Below are 6 crystals of space group P-6m2. Their effective electron mass, refractive index and band gap come from r2SCAN calculations carried out in the unnamed plane-wave code.

```
crystal   electron mass (mₑ)  long-wavelength refractive index  band gap (eV)
Pb4Se3S                0.281                               3.1            1.5
La2HSe2F               0.437                               2.5            2.2
La2HSeSF               0.465                               2.5            2.3
La2HS2F                0.480                               2.4            2.4
KSrCO3F                0.613                               1.5            4.7
HfSiO4                 0.654                               1.5            5.3
```

The 3 crystals that contain selenium have a mean refractive index of 2.7, the others one of 1.8. Comparing any two crystals, the one with the larger effective electron mass usually has the lower refractive index.